The table below lists the maximum atomic spin moment and gap between filled and empty levels of 9 copper-doped crystals that contain oxygen, calculated with PBEsol in Quantum ESPRESSO 7.5.

| crystal | crystal structure | defect | max. spin moment of an atom (μB) | gap between filled and empty levels (eV) |
|---|---|---|---|---|
| ZrHf3O8 | I-42m | Cu-doped, cell of 24 atoms | 0.35 | 0.11 |
| Hf3TiO8 | P-43m | Cu-doped, cell of 48 atoms | 0.99 | 0.20 |
| Nb2O5 | C2/c | Cu-doped, cell of 42 atoms | 1.00 | 0.08 |
| Zn3CdO4 | Pm | Cu-doped, cell of 32 atoms | 0.57 | 0.00 |
| ZrTi2Pb3O9 | Pmm2 | Cu-doped, cell of 30 atoms | 0.56 | 0.69 |
| Mg3MnO4 | Pm-3m | Cu-doped, cell of 32 atoms | 3.88 | 0.00 |
| MgTiGeO5 | Amm2 | Cu-doped, cell of 48 atoms | 0.58 | 0.67 |
| ScZnAlO4 | R3m | Cu-doped, cell of 28 atoms | 0.58 | 0.00 |
| ZnAl2O4 | Cmcm | Cu-doped, cell of 42 atoms | 0.60 | 0.77 |

Plotting the maximum atomic spin moment against the gap between filled and empty levels for these entries gives no recognizable trend. Split the table into the 3 crystals that contain titanium and the rest. The mean gap between filled and empty levels is 0.52 eV for the first group and 0.16 eV for the second.